### Calculated densities for crystals that contain oxygen

This table gathers calculated densities for 14 crystals that contain oxygen. The calculations were done in VASP 6.6.1 with PBE+D4. The mean atomic mass simply follows from each formula and does not come from the calculations.

| crystal | structure | mean atomic mass (u) | density (g/cm³) |
|---|---|---|---|
| SnO2 | Pa-3 | 50 | 7.4 |
| BPO4 | I-4 | 18 | 2.8 |
| Ta3Au2AsO13 | P1 | 64 | 7.0 |
| PbO2 | fluorite | 80 | 10.3 |
| Li2O | antifluorite | 10 | 2.1 |
| TiO2 | P4_2/mnm | 27 | 4.2 |
| CuO | CsCl type | 40 | 7.4 |
| MgO | rock salt | 20 | 3.6 |
| CoO | R-3m | 37 | 6.7 |
| BaZrO3 | cubic perovskite | 55 | 6.1 |
| CO2 | I-42d | 15 | 3.2 |
| TiO2 | rutile | 27 | 4.2 |
| SnO2 | fluorite | 50 | 7.5 |
| SnO2 | R-3m | 50 | 6.5 |

On the whole, the density goes up with the mean atomic mass: where the mean atomic mass is higher, the density tends to be higher too. BaZrO3 and CuO go against this. Although BaZrO3 has the higher mean atomic mass of the two, 55 u against 40 u, its density is lower, 6.1 g/cm³ against 7.4 g/cm³. Because density equals the mean atomic mass over the volume per atom, a crystal with heavier atoms can still be the less dense one if those atoms take up enough room. This is what happens for BaZrO3, with a volume per atom of 15.0 Å³ against 8.9 Å³ for CuO. The density spans from 2.1 g/cm³ for Li2O to 10.3 g/cm³ for PbO2.